### The longitudinal speed of sound and Young's modulus of crystals that contain platinum

Each of the 18 crystals that contain platinum in this table comes with its longitudinal speed of sound and Young's modulus, as calculated with PBEsol in VASP.

| crystal | structure | longitudinal speed of sound (km/s) | Young's modulus (GPa) |
|---|---|---|---|
| Co3PtSi4 | R3 | 6.338 | 235.11 |
| Ag3Pt | I4/mmm | 3.973 | 119.46 |
| Cs2PtI6 | Fm-3m | 1.837 | 15.31 |
| PtAs2 | C2/c | 4.223 | 135.27 |
| Ag2Pt3 | C2/m | 4.087 | 163.84 |
| LiTiFePt | F-43m | 4.582 | 140.61 |
| TaTlPt | half-Heusler | 3.973 | 156.34 |
| PdPtSi2 | Pmn2_1 | 5.324 | 199.56 |
| NbPtSi | half-Heusler | 4.859 | 90.20 |
| Al3PtRhRu | P4mm | 5.934 | 260.02 |
| CdPtS2 | P4/mmm | 4.429 | 107.10 |
| NiPtSiGe | Pmm2 | 4.822 | 158.17 |
| ScPt3 | Cu3Au type | 4.698 | 282.20 |
| AgPt | NiAs type | 4.192 | 172.87 |
| MnPtSb | half-Heusler | 4.039 | 88.71 |
| ZrPt | Cmcm | 4.523 | 158.85 |
| PtBi | CsCl type | 3.151 | 61.78 |
| Ti2NiPtGe2 | P-4m2 | 5.539 | 195.99 |

Co3PtSi4 has the highest longitudinal speed of sound in the table, at 6.338 km/s, and Cs2PtI6 the lowest, at 1.837 km/s. Crystals with a higher Young's modulus tend to have a higher longitudinal speed of sound as well, though not in every case. Not every crystal fits. Ag2Pt3 has a Young's modulus of 163.84 GPa and NbPtSi one of 90.20 GPa, so the Young's modulus of Ag2Pt3 is higher. Yet the longitudinal speed of sound of Ag2Pt3 is lower: 4.087 km/s against 4.859 km/s. Averaged over the 4 crystals that contain silicon, the longitudinal speed of sound is 5.336 km/s. Averaged over all the others, it is 4.227 km/s.